The table below lists the defect formation energy, maximum shift of a host atom and outward shift of the neighbours of 15 point defects in crystals that contain gallium, calculated with PBEsol in VASP 6.6.1.

```
crystal      crystal structure                                                                        defect  defect formation energy (eV)  max. shift of a host atom (Å)  mean outward shift of neighbours (Å)
Ga2SbAs                    R3m                            Sb-on-Ga antisite (next to 4 As), cell of 32 atoms                           1.8                          0.273                                   0.2
AlGaSbAs                    Pm                                    Al vacancy (site 2 of 4), cell of 31 atoms                           2.0                          0.376                                  -0.3
AlGaO3                     R3c                                                   O vacancy, cell of 39 atoms                           5.5                          0.491                                  -0.1
Sc2GaInO6                   R3                                           Ga-on-In antisite, cell of 40 atoms                          -0.6                          0.182                                  -0.1
GaIn2As3                  P3m1                             Ga-on-In antisite (site 2 of 2), cell of 24 atoms                          -0.2                          0.144                                  -0.1
Al2Ga4As3P3                 Pm                             Ga-on-Al antisite (site 2 of 2), cell of 24 atoms                           0.3                          0.006                                   0.0
GaIn3AsP3                  R3m                                                  As vacancy, cell of 31 atoms                           2.1                          0.304                                  -0.2
AlGa2P3                  I-4m2                                    P vacancy (next to 4 Ga), cell of 29 atoms                           3.7                          0.264                                  -0.2
SrLaGaO4                  Imm2  Ga-on-Sr antisite, −1.5% biaxial strain in the (100) plane, cell of 35 atoms                           4.7                          0.338                                   0.0
Ga2AsP                     R3m                                                  As vacancy, cell of 27 atoms                           3.1                          0.488                                  -0.3
AlGa2InO6                   R3                             In-on-Ga antisite (site 1 of 2), cell of 40 atoms                           1.3                          0.158                                   0.1
AlGa2As3                  Imm2                                           As-on-Al antisite, cell of 30 atoms                           2.1                          0.140                                   0.1
Ga5As4P                    R3m                                    As vacancy (site 1 of 4), cell of 29 atoms                           3.1                          0.384                                  -0.3
GaInP2                    P3m1                                           Ga-on-In antisite, cell of 36 atoms                          -0.5                          0.150                                  -0.1
Ga4SnSe7                    Pc                                    Ga vacancy (site 3 of 4), cell of 23 atoms                           2.7                          1.399                                  -0.2
```

Where a crystal has a higher defect formation energy than another, its maximum shift of a host atom is in most cases larger as well. A counterexample is given by the P vacancy in AlGa2P3 and the Al vacancy in AlGaSbAs. Although the P vacancy in AlGa2P3 has the higher defect formation energy (3.7 eV against 2.0 eV), a smaller maximum shift of a host atom is obtained for it (0.264 Å against 0.376 Å). The same is seen when the Ga-on-Sr antisite in SrLaGaO4 is compared with the Ga vacancy in Ga4SnSe7. Although the defect formation energy of the Ga-on-Sr antisite in SrLaGaO4 is higher (4.7 eV vs. 2.7 eV), the maximum shift of a host atom of the Ga-on-Sr antisite in SrLaGaO4 is smaller, at 0.338 Å compared with 1.399 Å for the Ga vacancy in Ga4SnSe7. The largest maximum shift of a host atom in the table is found for the Ga vacancy in Ga4SnSe7 (1.399 Å), and the smallest maximum shift of a host atom for the Ga-on-Al antisite in Al2Ga4As3P3 (0.006 Å).

The defects are neutral, and their energies refer to atoms exchanged with the pure elements.